Values of linear thermal expansion coefficient at 300 K, mean nearest-neighbour distance, longitudinal speed of sound and Grüneisen parameter were calculated for 10 crystals that contain copper using PET-OMAD-S in UPET 0.3.1 and are tabulated here.

```
crystal                linear thermal expansion at 300 K (×10⁻⁶/K)  mean nearest-neighbour distance (Å)  longitudinal speed of sound (km/s)  Grüneisen parameter at 300 K
BaCu2Se2 (I4/mmm)                                            29.39                               2.6469                                3.67                          2.69
MgCuSn (half-Heusler)                                        17.40                               2.6629                                4.44                          1.74
NiCu2 (Immm)                                                 14.06                               2.4801                                5.19                          2.06
CuPt (P4/mmm)                                                13.81                               2.6304                                4.17                          2.72
AlCuRh2 (P4/mmm)                                             10.58                               2.5488                                5.66                          2.12
ZnCu2GeTe4 (I-42m)                                            8.78                               2.5641                                3.72                          0.95
AlInCu2Te4 (I-4)                                              8.16                               2.5995                                3.72                          0.91
AlGa2Cu3O6 (C2/m)                                             6.50                               1.8749                                6.48                          1.04
AlCu3Rh2O6 (C2/m)                                             4.67                               1.8722                                6.20                          0.83
Sc2GaCu3O6 (C2/m)                                             2.85                               1.8844                                6.46                          0.44
```

CuPt shows the largest Grüneisen parameter in the table (2.72). The smallest Grüneisen parameter belongs to Sc2GaCu3O6 (0.44). The linear thermal expansion coefficient at 300 K mostly increases along with the Grüneisen parameter, with some exceptions. The tendency does not hold for CuPt and MgCuSn. Although CuPt has a larger Grüneisen parameter (2.72 against 1.74), its linear thermal expansion coefficient at 300 K is smaller (13.81 ×10⁻⁶/K against 17.40 ×10⁻⁶/K). Crystals that contain oxygen, 3 in total, average 0.77 in Grüneisen parameter, compared with 1.88 for the remaining ones.